**Crystals that contain nitrogen compared by refractive index and volume per atom**

I calculated the refractive index and volume per atom for 8 crystals that contain nitrogen with r2SCAN, using the unnamed plane-wave code, and put the results in the table below. Mean atomic mass is just worked out from the formula, so it isn't a computed result like the other columns.

| crystal | structure | long-wavelength refractive index | mean atomic mass (u) | volume per atom (Å³) |
|---|---|---|---|---|
| Mg2SiGeN4 | P2_1 | 2.086 | 26 | 11.15 |
| InAlN2 | C2/m | 2.567 | 42 | 10.66 |
| Y2Sc3AlIn2N8 | Pmm2 | 2.869 | 43 | 12.18 |
| ZnGeN2 | P2_1/c | 2.316 | 42 | 11.95 |
| Si3Ge2SnN8 | Pm | 2.144 | 33 | 11.88 |
| Ca2SiGeN4 | I-4 | 2.216 | 30 | 12.54 |
| Mg2GeSnN4 | Pc | 2.251 | 37 | 12.82 |
| Sc3AlGaInN6 | Cm | 2.832 | 36 | 10.76 |

The refractive index and the volume per atom don't appear to be related in any obvious way here. Of all the crystals listed, Mg2GeSnN4 has the largest volume per atom and InAlN2 the smallest volume per atom: 12.82 Å³ and 10.66 Å³, respectively. Taking the 3 crystals that contain indium as one group, their mean volume per atom is 11.20 Å³, while the other crystals average 12.07 Å³.